# Density and volume per atom for a set of crystals that contain sulfur

For 7 crystals that contain sulfur, the table gives the density and volume per atom. The calculations used MACE-MPA-0 as implemented in MACE 0.3.16. Mean atomic masses are taken from the formulas, not from the calculations.

```json
[
  {"crystal": "WS2", "structure": "P4_2/mnm", "density (g/cm³)": 7.564, "mean atomic mass (u)": 82.65, "volume per atom (Å³)": 18.15},
  {"crystal": "TiTl2As2S6", "structure": "P-3", "density (g/cm³)": 4.717, "mean atomic mass (u)": 72.62, "volume per atom (Å³)": 25.56},
  {"crystal": "K2HfSb2S6", "structure": "P-3", "density (g/cm³)": 3.735, "mean atomic mass (u)": 62.96, "volume per atom (Å³)": 27.99},
  {"crystal": "GaCd2CuS4", "structure": "Cm", "density (g/cm³)": 4.297, "mean atomic mass (u)": 60.79, "volume per atom (Å³)": 23.49},
  {"crystal": "CaYPS", "structure": "P4/mmm", "density (g/cm³)": 3.457, "mean atomic mass (u)": 48.00, "volume per atom (Å³)": 23.06},
  {"crystal": "Al2Ag2S3O", "structure": "C2", "density (g/cm³)": 3.766, "mean atomic mass (u)": 47.74, "volume per atom (Å³)": 21.05},
  {"crystal": "Mg2Zn2SeS3", "structure": "Amm2", "density (g/cm³)": 3.258, "mean atomic mass (u)": 44.32, "volume per atom (Å³)": 22.59}
]
```

Of all entries, WS2 has the highest density (7.564 g/cm³). Mg2Zn2SeS3 has the lowest (3.258 g/cm³). Crystals with a higher mean atomic mass mostly have a higher density as well. K2HfSb2S6 and GaCd2CuS4 go against this tendency. The mean atomic mass of K2HfSb2S6 is higher (62.96 u against 60.79 u), yet its density is lower (3.735 g/cm³ against 4.297 g/cm³). Although K2HfSb2S6 has the heavier atoms, its density is lower than that of GaCd2CuS4. This follows from its larger volume per atom, 27.99 Å³ against 23.49 Å³.